The following table covers 13 crystals of four elements. It shows their calculated net spin moment per atom and volume per atom, obtained with PBE+U in VASP.

| crystal | structure | net moment per atom (μB) | volume per atom (Å³) |
|---|---|---|---|
| YMn3Fe4O12 | Immm | 0.20 | 10.6 |
| ScCoNiO4 | Pmc2_1 | 0.57 | 11.1 |
| Ca4V3RuO12 | I4/mmm | 0.05 | 11.5 |
| V2NiP2O10 | P2_1/c | 0.27 | 11.7 |
| Ca3LuNiO6 | R-3c | 0.09 | 12.4 |
| Na2Mn3BiO8 | R-3m | 0.00 | 13.0 |
| NaLa4MnO8 | Cmmm | 0.00 | 14.3 |
| RbNa3Mn2F12 | P-4m2 | 0.33 | 14.7 |
| Ba5V2Cr3O14 | P3m1 | 0.25 | 14.9 |
| Na2MnCr2O7 | P-42_1m | 0.58 | 15.5 |
| KNiAgO2 | Cccm | 0.00 | 16.0 |
| K2FeAgF6 | I4/mmm | 0.00 | 16.6 |
| Na3TlCoO3 | Cc | 0.38 | 17.0 |

We find no clear trend connecting net spin moment per atom and volume per atom for these crystals. ScCoNiO4 has a net spin moment per atom of 0.57 μB and Na2MnCr2O7 one of 0.58 μB, so the two are nearly equal in this respect. Their volume per atom tells a different story: 11.1 Å³ for ScCoNiO4, 15.5 Å³ for Na2MnCr2O7.